## Table of electron affinity, ionisation energy and minimum direct gap for single layers

Calculated values of electron affinity, ionisation energy and minimum direct gap for 12 single layers follow. Method: PW91, program: GPAW. Geometry relaxation was done separately, with PBEsol.

| crystal | electron affinity (eV) | ionisation energy (eV) | minimum direct gap (eV) |
|---|---|---|---|
| ZrSeS | 5.39 | 5.743 | 0.45 |
| HfTeSe | 5.17 | 5.338 | 0.65 |
| GeSnBi4S8 | 5.26 | 5.865 | 0.90 |
| BiSb3Te6 | 4.30 | 5.070 | 0.93 |
| BiSb3Se6 | 4.93 | 5.520 | 0.93 |
| Zr2Se3S | 5.57 | 6.439 | 0.99 |
| GeSnBi4Te8 | 4.29 | 4.936 | 0.99 |
| InBr | 2.57 | 4.933 | 2.37 |
| InCl | 2.41 | 5.175 | 2.79 |
| KBiCl4 | 4.75 | 7.441 | 2.86 |
| PbSO4 | 3.06 | 6.813 | 3.75 |
| CaMg2Cl6 | 2.67 | 8.267 | 5.59 |

A larger electron affinity tends to go with a smaller minimum direct gap in this set. Compare Zr2Se3S with HfTeSe: electron affinity 5.57 eV and 5.17 eV, minimum direct gap 0.99 eV and 0.65 eV. Here the larger electron affinity comes with the larger minimum direct gap. Mean minimum direct gap: 3.75 eV for the 3 entries that contain chlorine, 1.33 eV for the rest.